Below are 12 crystals of the CsCl type with their density of states near the Fermi level, Fermi velocity, lattice parameter a and maximum zone-centre phonon frequency without LO shift. I computed every value in CP2K at the optB88-vdW level.

```
crystal  DOS within 0.2 eV of the Fermi level (states/eV per atom)  mean Fermi velocity (×10⁵ m/s)  a (Å)  max. phonon at Γ, no LO shift (cm⁻¹)
YIn                                                            0.5                            4.25  3.759                                 122.7
YAg                                                            0.7                            5.36  3.634                                 118.1
GaRh                                                           0.4                            4.51  3.051                                 171.3
WMo                                                            0.5                            6.37  3.170                                 172.3
YAu                                                            0.6                            6.12  3.589                                 100.9
YRh                                                            0.5                            4.74  3.425                                 139.0
AlNi                                                           0.4                            7.11  2.888                                 278.2
LaAg                                                           1.2                            4.20  3.840                                  97.5
ScAg                                                           0.9                            4.09  3.433                                 152.6
ScAl                                                           0.4                            4.38  3.373                                 267.1
InRh                                                           0.7                            3.78  3.252                                 159.4
ScAu                                                           0.8                            5.05  3.389                                 139.1
```

I see a tendency for crystals with a larger lattice parameter a to have a lower maximum zone-centre phonon frequency without LO shift, with some exceptions. Compare YIn with YAu. With 3.759 Å against 3.589 Å, YIn has a larger lattice parameter a, yet its maximum zone-centre phonon frequency without LO shift of 122.7 cm⁻¹ is higher than the 100.9 cm⁻¹ of YAu.